Table of Poisson's ratio and shear modulus for crystals of space group F-43m

The following table covers 7 crystals of space group F-43m. Their Poisson's ratio and shear modulus are not measured values but results of MACE-MPA-0 calculations that I carried out with MACE.

```
crystal	Poisson's ratio	shear modulus (GPa)
YZnAlPd	0.460	8
FeMo4Se8	0.301	39
InMo4S8	0.300	44
TiAlIr4	0.383	59
TiAlCo4	0.334	72
BaNaTiBiO6	0.255	74
Si7SnC8	0.220	137
```

Where one crystal has a higher Poisson's ratio than another, its shear modulus is in most cases lower. The tendency does not hold for TiAlIr4 and FeMo4Se8. The Poisson's ratio is 0.383 for TiAlIr4 and 0.301 for FeMo4Se8, so it is higher for TiAlIr4, whereas the shear modulus of TiAlIr4 (59 GPa) is higher than that of FeMo4Se8 (39 GPa). Of the crystals in the table, YZnAlPd has the highest Poisson's ratio (0.460) and Si7SnC8 the lowest (0.220).